Below are 15 sheets that contain tungsten. Their ionisation energy and electron affinity were calculated using HSE06 as implemented in VASP. All structures were relaxed with PBE+D3(BJ) before these calculations.

| crystal | form | ionisation energy (eV) | electron affinity (eV) |
|---|---|---|---|
| Cu2WS4 | 4 layers | 6.41 | 4.2 |
| W2SeS3 | 2 layers | 5.89 | 4.0 |
| W2TeSe3 | 2 layers | 4.84 | 3.3 |
| WS3 | 3 layers | 6.20 | 4.6 |
| WMoTe2Se2 | single layer | 5.24 | 3.4 |
| WMoS4 | 2 layers | 5.78 | 4.0 |
| WMoSe4 | 4 layers | 5.27 | 3.9 |
| WTeS | 2 layers | 5.03 | 3.6 |
| WMo3S8 | single layer | 6.30 | 3.9 |
| W3MoS8 | single layer | 6.17 | 3.7 |
| WMo2S6 | single layer | 6.24 | 4.0 |
| WSe2 | 3 layers | 5.25 | 3.7 |
| WMoO4 | 3 layers | 6.94 | 5.4 |
| WMoTe4 | single layer | 5.09 | 3.4 |
| WS2 | parallel, S over S | 5.94 | 3.7 |

- The ionisation energy generally follows the electron affinity: where one is larger, the other is usually higher.
- Not every pair fits. WMoS4 has an electron affinity of 4.0 eV and W3MoS8 one of 3.7 eV, yet the ionisation energy of WMoS4 (5.78 eV) is lower than that of W3MoS8 (6.17 eV).
- Of these crystals, WMoO4 has the largest electron affinity, at 5.4 eV, whilst W2TeSe3 has the smallest electron affinity, at 3.3 eV.